# Results for oxygen vacancies: maximum gap near the Fermi level, outward shift of the neighbours and defect formation energy

This table gives computed maximum gap near the Fermi level, outward shift of the neighbours and defect formation energy for 11 oxygen vacancies. The calculations used r2SCAN+D3(BJ) as implemented in the unnamed code.

| crystal | crystal structure | defect | max. gap near the Fermi level (eV) | mean outward shift of neighbours (Å) | defect formation energy (eV) |
|---|---|---|---|---|---|
| Zn3CdO4 | P3m1 | O vacancy (site 3 of 8), cell of 47 atoms | 0.53 | -0.2 | 4.27 |
| MgSnO2 | Pm | O vacancy (site 4 of 6), cell of 23 atoms | 0.98 | 0.0 | 6.50 |
| Ti3GeO8 | C2/m | O vacancy (site 1 of 3), cell of 47 atoms | 1.27 | 0.1 | 4.58 |
| HgO | Pnma | O vacancy, cell of 31 atoms | 1.78 | -0.3 | 0.50 |
| GaBiO3 | R3c | O vacancy, cell of 29 atoms | 1.99 | -0.1 | 4.56 |
| Ba2TiSnO6 | Fm-3m | O vacancy, cell of 29 atoms | 2.04 | 0.0 | 4.31 |
| SrSc2O4 | Cmcm | O vacancy (next to 4 Sc), cell of 41 atoms | 2.35 | 0.1 | 7.17 |
| TaInO4 | P2/c | O vacancy (next to 1 In and 2 Ta), cell of 23 atoms | 2.57 | -0.1 | 4.99 |
| NaLiNb2O6 | R3 | O vacancy (3-fold site), cell of 39 atoms | 3.09 | 0.1 | 6.40 |
| AlGaO3 | C2/m | O vacancy (next to 1 Al and 3 Ga), cell of 29 atoms | 3.23 | -0.1 | 6.48 |
| K3NbO8 | I-42m | O vacancy (5-fold site), cell of 23 atoms | 3.24 | -0.6 | -0.06 |

The maximum gap near the Fermi level spans from 0.53 eV for the O vacancy in Zn3CdO4 to 3.24 eV for the O vacancy in K3NbO8. No systematic dependence of the maximum gap near the Fermi level on the outward shift of the neighbours appears in these data.

Each defect is neutral. Its energy is computed for atoms exchanged with the pure elements.